**Crystals of two elements: volumes per atom**

I calculated the volumes per atom of 10 crystals of two elements with PBEsol+D3(BJ). The program used was VASP. The results are collected in the table. The mean atomic mass is not a calculated result. It follows directly from the chemical formula.

| crystal | mean atomic mass (u) | volume per atom (Å³) |
|---|---|---|
| MgH2 (fluorite) | 8.77 | 8.5 |
| SnO2 (fluorite) | 50.24 | 10.8 |
| SrO (P6_3/mmc) | 51.81 | 19.5 |
| SrO (rock salt) | 51.81 | 16.4 |
| SiTe (P6/mmm) | 77.84 | 22.3 |
| WS2 (P-6m2) | 82.65 | 13.6 |
| ZrSe2 (CdI2 type) | 83.06 | 23.1 |
| In3As (Cu3Au type) | 104.85 | 22.9 |
| GeI2 (CdI2 type) | 108.81 | 32.2 |
| LaHg (CsCl type) | 169.75 | 26.8 |

The columns for mean atomic mass and volume per atom show a trend. The volume per atom mostly increases as the mean atomic mass increases. Comparing WS2 and SrO (P6_3/mmc) shows an exception. The mean atomic mass is higher for WS2 (82.65 u) than for SrO (P6_3/mmc) (51.81 u). The volume per atom, however, is smaller for WS2 (13.6 Å³) than for SrO (P6_3/mmc) (19.5 Å³). The mean atomic mass of WS2 (82.65 u) is almost equal to that of ZrSe2 (83.06 u). Yet the volume per atom differs clearly, with 13.6 Å³ for WS2 and 23.1 Å³ for ZrSe2.